### Single layers: electron affinity and ionisation energy

Set: 9 single layers. Quantities: electron affinity and ionisation energy. Source: r2SCAN calculations in VASP. Geometry relaxation was done separately, using PBEsol.

| crystal | electron affinity (eV) | ionisation energy (eV) |
|---|---|---|
| HgGeBr6 | 5.316 | 7.108 |
| ZrHf2S6 | 5.178 | 6.647 |
| Zr3Se4S2 | 5.197 | 6.084 |
| WS2 | 3.802 | 5.880 |
| TeI | 4.512 | 5.605 |
| AlBP2 | 3.523 | 5.433 |
| WSe2 | 3.478 | 5.285 |
| PdPtTe2S2 | 3.848 | 5.149 |
| WTe2 | 3.483 | 4.796 |

In most cases, where the ionisation energy is higher, the electron affinity is larger. Not all pairs follow the trend. AlBP2 has a higher ionisation energy than PdPtTe2S2 (5.433 eV vs. 5.149 eV). Its electron affinity is smaller, though: 3.523 eV vs. 3.848 eV.